Selected crystals of space group Fmmm and their calculated density, volume per atom and minimum direct gap

This table gives calculated values of the density, volume per atom and minimum direct gap for 8 crystals of space group Fmmm. The calculations used PBE and were carried out in VASP.

| crystal | density (g/cm³) | volume per atom (Å³) | minimum direct gap (eV) |
|---|---|---|---|
| TiSiO4 | 1.80 | 21.47 | 3.4 |
| ZrSiO4 | 2.09 | 24.23 | 4.2 |
| HfSiO4 | 3.14 | 23.86 | 4.3 |
| Rb2As3 | 3.52 | 37.31 | 0.4 |
| Cs3Na3Br2O2 | 3.60 | 30.41 | 1.0 |
| Cd3Br2Cl2F2 | 3.74 | 29.93 | 2.2 |
| CsScTeSe | 4.11 | 38.83 | 1.8 |
| CsSnPbBr5 | 4.79 | 37.20 | 2.7 |

The table shows a tendency for the density to increase along with the volume per atom, such that crystals with a larger volume per atom mostly have a higher density. Rb2As3 and Cd3Br2Cl2F2 do not follow the tendency. The volume per atom is 37.31 Å³ for Rb2As3 and 29.93 Å³ for Cd3Br2Cl2F2, so larger for Rb2As3, while the density of Rb2As3 (3.52 g/cm³) is lower than that of Cd3Br2Cl2F2 (3.74 g/cm³).

For any crystal, density follows from two quantities: the mean atomic mass and the volume per atom. Dividing the former, in u, by the latter, in Å³, and multiplying by 1.6605 gives the density in g/cm³. A comparison of averages gives a mean density of 2.34 g/cm³ for the 3 crystals that contain silicon, against 3.95 g/cm³ for all other entries.

With PBE, computed volumes tend to exceed the measured ones slightly, which makes the densities slightly too low.